# Calculated band gaps of crystals of space group Cmcm

Calculated band gaps (method LDA, code GPAW 26.7.0) are tabulated for 8 crystals of space group Cmcm. All calculations start from structures previously relaxed with r2SCAN. Mean atomic masses are taken from the chemical formula, not calculated.

| crystal | band gap (eV) | mean atomic mass (u) |
|---|---|---|
| CaSO4 | 6.0 | 22.7 |
| CaSeO4 | 3.8 | 30.5 |
| CaTeO4 | 2.2 | 38.6 |
| Ag2S | 1.0 | 82.6 |
| InBr | 1.0 | 97.4 |
| Ag2Se | 0.4 | 98.2 |
| InSb | 0.0 | 118.3 |
| CrB | 0.0 | 31.4 |

- Crystals with a larger band gap tend to have a lower mean atomic mass.
- InBr has a larger band gap than CrB, 1.0 eV against 0.0 eV, but a higher mean atomic mass, 97.4 u against 31.4 u. This runs against the trend.
- Splitting the table into the 3 crystals that contain calcium and the rest gives mean band gaps of 4.0 eV and 0.5 eV.
- Within one group, the band gap falls with each heavier member of the series CaSO4 6.0 eV, CaSeO4 3.8 eV, CaTeO4 2.2 eV.